Distance to the site's neighbours and change in volume per atom across a set of antimony-doped crystals

The table summarizes PBEsol results from the unnamed code for the distance to the site's neighbours and change in volume per atom of 10 antimony-doped crystals.

```
crystal     crystal structure                                                                 defect  mean distance to neighbours (Å)  change in volume (%)
SiGe3                    Pmm2      Sb-doped, −3% biaxial strain in the (100) plane, cell of 64 atoms                             2.58                   0.6
SiGe4Sn5                  R3m                                             Sb-doped, cell of 30 atoms                             2.82                   0.7
Mg2PN3                 Cmc2_1                                             Sb-doped, cell of 48 atoms                             2.41                   2.6
ZnGeO3                    R-3                                             Sb-doped, cell of 40 atoms                             2.06                   3.2
HfSiC2                 Cmc2_1  Sb-doped, +1.5% biaxial strain in the (10-10) plane, cell of 32 atoms                             2.16                   1.2
Ti3Ta2Si3                Ama2                                             Sb-doped, cell of 32 atoms                             2.83                   1.8
BeCu2GeSe4              I-42m                                             Sb-doped, cell of 32 atoms                             2.50                   1.3
Pb2TeSe                   P-1                                             Sb-doped, cell of 32 atoms                             3.12                   0.3
PdS                    P4_2/m                                             Sb-doped, cell of 32 atoms                             2.55                   2.2
BaFe2As2               I4/mmm                                             Sb-doped, cell of 25 atoms                             2.45                   1.9
```

Broadly, crystals with a larger change in volume per atom tend to have a smaller distance to the site's neighbours. Sb-doped PdS does not fit this tendency: its change in volume per atom is larger than that of Sb-doped HfSiC2 (2.2 % against 1.2 %), yet its distance to the site's neighbours is larger (2.55 Å against 2.16 Å).